### Crystals of space group Cmmm: transverse speed of sound and bulk modulus

We use UPET 0.3.1 to calculate, with PET-OMat-S, the transverse speed of sound and bulk modulus of 8 crystals of space group Cmmm. The table collects the results.

| crystal | transverse speed of sound (km/s) | bulk modulus (GPa) |
|---|---|---|
| MgCoF4 | 3.1 | 96 |
| GdCo2Ni3 | 2.6 | 135 |
| CoCu3 | 2.6 | 154 |
| YSc3InN5 | 4.7 | 174 |
| Al6CoRh2Ru3 | 3.7 | 188 |
| Ni3Ag2Ru5 | 2.7 | 203 |
| TaRuO4 | 3.0 | 215 |
| CrW | 3.0 | 252 |

CrW has the highest bulk modulus in the table, 252 GPa, and MgCoF4 has the lowest bulk modulus, 96 GPa. The bulk modulus does not follow the transverse speed of sound in any clear way across these crystals. If we take the 4 crystals that contain cobalt, their bulk modulus averages 143 GPa. The rest average 211 GPa.